This table gives density and volume per atom for 14 crystals of space group P-3m1. None of these values are measured. They come from rev-vdW-DF2 calculations carried out in CP2K 2026.2.

| crystal | density (g/cm³) | volume per atom (Å³) |
|---|---|---|
| GaBiI | 6.909 | 32.493 |
| Cs2PtF6 | 5.591 | 18.970 |
| Ta3C2 | 14.797 | 12.723 |
| Ti2PtSe2S4 | 5.293 | 20.115 |
| Nb3C2 | 7.748 | 12.976 |
| ZrWN2 | 11.317 | 11.118 |
| CaMg2Sb2 | 3.798 | 29.052 |
| SrMg2Sb2 | 4.073 | 30.965 |
| Al2Ge2Se5 | 4.896 | 22.389 |
| Ti3Al2W3C4 | 8.975 | 12.290 |
| NbTe | 7.822 | 23.406 |
| PbBi4Te7 | 7.474 | 35.850 |
| TaNbN2 | 11.558 | 10.842 |
| BaMg2Sb2 | 4.287 | 33.273 |

Looking at the volume per atom column, the largest value is 35.850 Å³ for PbBi4Te7 and the smallest is 10.842 Å³ for TaNbN2. The volume per atom and the density tend to move in opposite directions here: a larger volume per atom usually comes with a lower density. PbBi4Te7 and CaMg2Sb2 go against this trend. PbBi4Te7 has the larger volume per atom of the two (35.850 Å³ against 29.052 Å³), yet its density (7.474 g/cm³) is higher than that of CaMg2Sb2 (3.798 g/cm³). At first sight it may seem odd that PbBi4Te7 is denser than CaMg2Sb2 although it has the larger volume per atom. The explanation is that its atoms are heavier on average, 161.4 u against 66.4 u, and density is the mean atomic mass divided by the volume per atom. The mean volume per atom is 12.663 Å³ for the 3 crystals that contain carbon and 24.407 Å³ for all others. Although the volume per atom of Ta3C2 (12.723 Å³) is close to that of Nb3C2 (12.976 Å³), their densities differ clearly, at 14.797 g/cm³ and 7.748 g/cm³.